### Calculated maximum zone-centre phonon frequency without LO shift, shear modulus and formation energy for crystals that contain niobium

We now look at 14 crystals that contain niobium. Their maximum zone-centre phonon frequency without LO shift, shear modulus and formation energy, as given below, come from MACE-MPA-0 calculations carried out in MACE 0.3.16. The mean atomic mass is not a calculated result. It follows directly from the chemical formula.

\begin{tabular}{lrrrrr}
\hline
crystal & structure & max. phonon at Γ, no LO shift (cm⁻¹) & mean atomic mass (u) & shear modulus (GPa) & formation energy (eV/atom) \\
\hline
Nb2W3 & Fmmm & 216.3 & 147 & 104.12 & -0.054 \\
TaNbMo & P3m1 & 204.6 & 123 & 55.46 & -0.078 \\
NbWMo2 & Heusler & 236.7 & 117 & 122.48 & -0.103 \\
TaNbCN & P4/mmm & 459.9 & 75 & 112.13 & -0.755 \\
Nb2MnFe & P4/mmm & 256.5 & 74 & 70.19 & -0.106 \\
ZrNbPb2O6 & Fm-3m & 672.4 & 69 & 44.47 & -2.309 \\
NbAg3S4 & P-43m & 374.1 & 68 & 10.92 & -0.476 \\
TaNbMoC3 & I4mm & 600.4 & 68 & 184.64 & -0.383 \\
Zr2HfNbN4 & P-6m2 & 616.5 & 64 & 160.42 & -1.586 \\
NbCo6Si3Ge3 & P6mm & 385.3 & 58 & 84.22 & -0.338 \\
TiTaNb5N7 & Cm & 545.9 & 57 & 79.17 & -1.078 \\
ZrHfNb2O8 & Cm & 566.2 & 49 & 34.31 & -3.060 \\
HfNbGe2O8 & I-4 & 680.4 & 45 & 88.81 & -2.482 \\
NbGaO4 & I-4m2 & 621.3 & 38 & 46.65 & -2.376 \\
\hline
\end{tabular}

There is a general tendency for the formation energy to be lower in crystals whose maximum zone-centre phonon frequency without LO shift is higher. Not every pair follows this. Although ZrNbPb2O6 has a higher maximum zone-centre phonon frequency without LO shift than ZrHfNb2O8 (672.4 cm⁻¹ against 566.2 cm⁻¹), its formation energy is higher (−2.309 eV/atom against −3.060 eV/atom). The highest maximum zone-centre phonon frequency without LO shift in the table belongs to HfNbGe2O8 (680.4 cm⁻¹). The lowest maximum zone-centre phonon frequency without LO shift belongs to TaNbMo (204.6 cm⁻¹).